Calculations with MACE-MPA-0 in MACE provide the maximum shift of a host atom and outward shift of the neighbours of 20 silicon vacancies in crystals that contain carbon, which are set out in the table below.

```json
[
  {"crystal": "Si5Ge2SnC4", "crystal structure": "Cm", "defect": "Si vacancy (site 1 of 5), cell of 23 atoms", "max. shift of a host atom (Å)": 0.86, "mean outward shift of neighbours (Å)": 0.818},
  {"crystal": "Si4Ge3C", "crystal structure": "Amm2", "defect": "Si vacancy (next to 2 C), cell of 31 atoms", "max. shift of a host atom (Å)": 0.63, "mean outward shift of neighbours (Å)": 0.625},
  {"crystal": "Si3Ge3SnC", "crystal structure": "Cm", "defect": "Si vacancy (site 3 of 3), cell of 31 atoms", "max. shift of a host atom (Å)": 0.52, "mean outward shift of neighbours (Å)": 0.450},
  {"crystal": "Si5C3", "crystal structure": "Cm", "defect": "Si vacancy (next to 4 C), cell of 31 atoms", "max. shift of a host atom (Å)": 0.50, "mean outward shift of neighbours (Å)": 0.342},
  {"crystal": "SiPbC2", "crystal structure": "P3m1", "defect": "Si vacancy (site 1 of 2), cell of 31 atoms", "max. shift of a host atom (Å)": 0.46, "mean outward shift of neighbours (Å)": 0.339},
  {"crystal": "NbSi2C3", "crystal structure": "P3m1", "defect": "Si vacancy (site 2 of 2), cell of 23 atoms", "max. shift of a host atom (Å)": 0.36, "mean outward shift of neighbours (Å)": 0.305},
  {"crystal": "Si7Ge2C3", "crystal structure": "Cm", "defect": "Si vacancy (site 7 of 7), cell of 35 atoms", "max. shift of a host atom (Å)": 0.30, "mean outward shift of neighbours (Å)": 0.293},
  {"crystal": "TiSiC2", "crystal structure": "P3m1", "defect": "Si vacancy, cell of 35 atoms", "max. shift of a host atom (Å)": 0.30, "mean outward shift of neighbours (Å)": 0.283},
  {"crystal": "Si5SnC6", "crystal structure": "P3m1", "defect": "Si vacancy (site 5 of 5), cell of 35 atoms", "max. shift of a host atom (Å)": 0.28, "mean outward shift of neighbours (Å)": 0.267},
  {"crystal": "MoSiC2", "crystal structure": "P6_3mc", "defect": "Si vacancy, cell of 31 atoms", "max. shift of a host atom (Å)": 0.27, "mean outward shift of neighbours (Å)": 0.245},
  {"crystal": "Si2CN4", "crystal structure": "Aea2", "defect": "Si vacancy, cell of 27 atoms", "max. shift of a host atom (Å)": 1.24, "mean outward shift of neighbours (Å)": 0.243},
  {"crystal": "Si3GeC2", "crystal structure": "Pmm2", "defect": "Si vacancy (site 3 of 4), cell of 23 atoms", "max. shift of a host atom (Å)": 0.33, "mean outward shift of neighbours (Å)": 0.242},
  {"crystal": "Si4SnC5", "crystal structure": "I-4", "defect": "Si vacancy, cell of 29 atoms", "max. shift of a host atom (Å)": 0.24, "mean outward shift of neighbours (Å)": 0.217},
  {"crystal": "SiC", "crystal structure": "zinc blende", "defect": "Si vacancy, cell of 31 atoms", "max. shift of a host atom (Å)": 0.20, "mean outward shift of neighbours (Å)": 0.205},
  {"crystal": "SnGeSiC", "crystal structure": "P3m1", "defect": "Si vacancy (next to 1 C), cell of 31 atoms", "max. shift of a host atom (Å)": 0.41, "mean outward shift of neighbours (Å)": 0.115},
  {"crystal": "SiC7", "crystal structure": "P-42m", "defect": "Si vacancy, +0.8% biaxial strain in the (001) plane, cell of 31 atoms", "max. shift of a host atom (Å)": 0.06, "mean outward shift of neighbours (Å)": -0.029},
  {"crystal": "Si4GeC", "crystal structure": "P3m1", "defect": "Si vacancy (site 4 of 4), cell of 23 atoms", "max. shift of a host atom (Å)": 0.32, "mean outward shift of neighbours (Å)": -0.253},
  {"crystal": "Si3Ge2Sn2C3", "crystal structure": "R3m", "defect": "Si vacancy (site 3 of 3), cell of 29 atoms", "max. shift of a host atom (Å)": 0.36, "mean outward shift of neighbours (Å)": -0.305},
  {"crystal": "Si5C", "crystal structure": "C2/m", "defect": "Si vacancy (site 4 of 5), cell of 23 atoms", "max. shift of a host atom (Å)": 1.31, "mean outward shift of neighbours (Å)": -0.462},
  {"crystal": "Si7C", "crystal structure": "Amm2", "defect": "Si vacancy (site 5 of 5), cell of 31 atoms", "max. shift of a host atom (Å)": 0.52, "mean outward shift of neighbours (Å)": -0.484}
]
```

The largest outward shift of the neighbours in the table is found for the Si vacancy in Si5Ge2SnC4, namely 0.818 Å, and the smallest for the Si vacancy in Si7C, namely -0.484 Å. In this table, the outward shift of the neighbours and the maximum shift of a host atom do not appear to be related in any clear way. The Si vacancy in Si2CN4 and the Si vacancy in Si3GeC2 have nearly the same outward shift of the neighbours, 0.243 Å and 0.242 Å, yet their values of maximum shift of a host atom differ clearly, at 1.24 Å and 0.33 Å.